We calculated the minimum direct gaps of 6 crystals that contain phosphorus with HSE06+D3(BJ), using VASP. The results are shown in the table below. These calculations did not relax the structures themselves. The structures had already been relaxed with r2SCAN+D3(BJ). The mean atomic mass is not a result of the calculations. It follows directly from the chemical formula.

| crystal | structure | mean atomic mass (u) | minimum direct gap (eV) |
|---|---|---|---|
| SiP | R3m | 29.5 | 2.702 |
| P2S3 | P2_1/c | 31.6 | 3.219 |
| PCl5 | P4/nmm | 34.7 | 2.563 |
| P8Se11S | P1 | 57.4 | 2.719 |
| PBr5 | P4/nmm | 71.7 | 0.759 |
| PTeI | P3m1 | 95.2 | 1.282 |

- There is a tendency in the table: where the mean atomic mass is higher, the minimum direct gap is usually smaller. It is a tendency, not a strict law, so some crystals may not follow it.
- One exception is given by P2S3 and SiP, with values of mean atomic mass of 31.6 u and 29.5 u and values of minimum direct gap of 3.219 eV and 2.702 eV. Here the crystal with the higher mean atomic mass, P2S3, has the larger minimum direct gap.
- Among these crystals, the minimum direct gap is largest for P2S3, where it reaches 3.219 eV. It is smallest for PBr5, at 0.759 eV.